## Calculated distance to the site's neighbours and change in volume per atom of point defects in crystals that contain oxygen

We calculated the distance to the site's neighbours and change in volume per atom of 16 point defects in crystals that contain oxygen with MACE-MPA-0+D3(BJ), using MACE 0.3.16, and collect the results here.

| crystal | crystal structure | defect | mean distance to neighbours (Å) | change in volume (%) |
|---|---|---|---|---|
| PtO2 | CdI2 type | Br-doped, cell of 27 atoms | 2.441 | 14.25 |
| LiVO3 | R-3 | 25% Pb | 2.514 | 13.74 |
| NaNO3 | R-3c | 12.5% Ge | 1.707 | 3.42 |
| SrZrO3 | Pnma | 4.17% P | 2.392 | 2.61 |
| Ti4Bi2O11 | C2/m | S-doped, cell of 34 atoms | 2.361 | 2.31 |
| Zn2GaNO2 | Cmc2_1 | Cd-doped, cell of 36 atoms | 2.192 | 1.95 |
| GeTe2O6 | P2_1/c | Cl-doped, cell of 36 atoms | 2.555 | 1.84 |
| ScGaIn2O6 | R3 | Sn-doped, cell of 40 atoms | 2.093 | 1.59 |
| NaNbO3 | R3c | Zr-doped, cell of 30 atoms | 2.024 | 1.39 |
| YTaO4 | P2/c | Mo-doped, cell of 24 atoms | 2.022 | 0.11 |
| MgZn7O8 | P3m1 | 4.17% N | 1.950 | 0.10 |
| SiO2 | P1 | Ge-doped, cell of 24 atoms | 1.760 | 0.06 |
| MgZn2O3 | R3 | Cu-doped, cell of 24 atoms | 2.007 | -0.16 |
| Ca3SnO | Pm-3m | Ge-doped, cell of 40 atoms | 3.362 | -0.71 |
| Te6Br2O11 | Cmcm | Cl-doped, cell of 38 atoms | 3.528 | -0.79 |
| ZnAl4SnO8 | C2/m | 12.5% N | 1.893 | -3.91 |

In this table, Br-doped PtO2 has the largest change in volume per atom, at 14.25 %, and ZnAl4SnO8 with 12.5% N the smallest, at -3.91 %. Sorting the crystals by distance to the site's neighbours does not put them in any recognizable order of change in volume per atom. A similar distance to the site's neighbours does not mean a similar change in volume per atom. For LiVO3 with 25% Pb and Cl-doped GeTe2O6 the distance to the site's neighbours is 2.514 Å and 2.555 Å, but the change in volume per atom is 13.74 % and 1.84 %.